### Maximum gap near the Fermi level, distance to the site's neighbours, substitution energy and change in volume per atom of point defects in crystals that contain selenium

This report covers 8 point defects in crystals that contain selenium. Their maximum gap near the Fermi level, distance to the site's neighbours, substitution energy and change in volume per atom were obtained from r2SCAN+rVV10 calculations carried out with the unnamed plane-wave code.

\begin{tabular}{lrrrrrr}
\hline
crystal & crystal structure & defect & max. gap near the Fermi level (eV) & mean distance to neighbours (Å) & substitution energy (eV) & change in volume (\%) \\
\hline
WMo2Te4Se2 & P3m1 & P-doped, cell of 63 atoms & 0.3 & 2.37 & 0.51 & -0.474 \\
WMo3Se3S5 & Cm & Re-doped, cell of 24 atoms & 0.6 & 2.45 & 1.86 & -0.348 \\
WMoTeSe3 & Cm & As-doped, cell of 24 atoms & 0.6 & 2.51 & 1.49 & -0.828 \\
In3AgP2Se2 & P-4m2 & Cd-doped, cell of 32 atoms & 0.6 & 2.54 & 0.86 & -0.407 \\
MoSe2 & P6\_3/mmc & Mg-doped, cell of 24 atoms & 0.4 & 2.60 & 3.05 & 1.732 \\
WSe2 & P6\_3/mmc & Hf-doped, cell of 24 atoms & 0.7 & 2.60 & -1.01 & 1.654 \\
Ge2Sb4Te7Se & Cm & Bi-doped, cell of 28 atoms & 0.3 & 3.10 & -0.29 & 0.633 \\
ThSeO & P4/nmm & Te-doped, cell of 24 atoms & 1.1 & 3.32 & 1.32 & 1.930 \\
\hline
\end{tabular}

The highest substitution energy belongs to Mg-doped MoSe2 (3.05 eV), the lowest substitution energy to Hf-doped WSe2 (−1.01 eV). In this table the distance to the site's neighbours and the substitution energy show no clear relation to each other.

We treat the defects as neutral, and the defect energies assume that atoms are exchanged with the pure elements.